Listed here are 9 crystals of three elements with their Fermi velocity, elastic constant C33, density of states near the Fermi level and minimum optical phonon frequency, all calculated at the PBEsol level using GPAW.

| crystal | structure | mean Fermi velocity (×10⁵ m/s) | C33 (GPa) | DOS within 0.2 eV of the Fermi level (states/eV per atom) | min. optical phonon at Γ (cm⁻¹) |
|---|---|---|---|---|---|
| Al2PtRu | P4/mmm | 7.540 | 307 | 0.17 | 134.05 |
| InAuTe2 | P3m1 | 3.310 | 77 | 0.24 | 21.07 |
| AlCuAg | P3m1 | 9.243 | 218 | 0.30 | 83.83 |
| ZrNbC2 | P4/mmm | 6.702 | 627 | 0.31 | 221.98 |
| TaWC | P3m1 | 6.769 | 547 | 0.33 | 143.69 |
| NbRhIr2 | P4/mmm | 6.065 | 515 | 0.42 | 139.92 |
| TaMoC2 | P4/mmm | 6.920 | 739 | 0.45 | 143.57 |
| PdPtTe2 | P-3m1 | 5.799 | 183 | 0.51 | 57.15 |
| TiAl2Rh | P3m1 | 2.078 | 251 | 0.96 | 93.19 |

Of these crystals, TaMoC2 has the highest elastic constant C33, at 739 GPa, whilst InAuTe2 has the lowest elastic constant C33, at 77 GPa. Crystals with a higher minimum optical phonon frequency tend to have a higher elastic constant C33 as well. The tendency does not hold for ZrNbC2 against TaMoC2: the minimum optical phonon frequency is higher for ZrNbC2 (221.98 cm⁻¹ against 143.57 cm⁻¹), whereas its elastic constant C33 is lower (627 GPa against 739 GPa). Averaged over the 3 crystals that contain carbon, the elastic constant C33 is 638 GPa. For the others it is 258 GPa.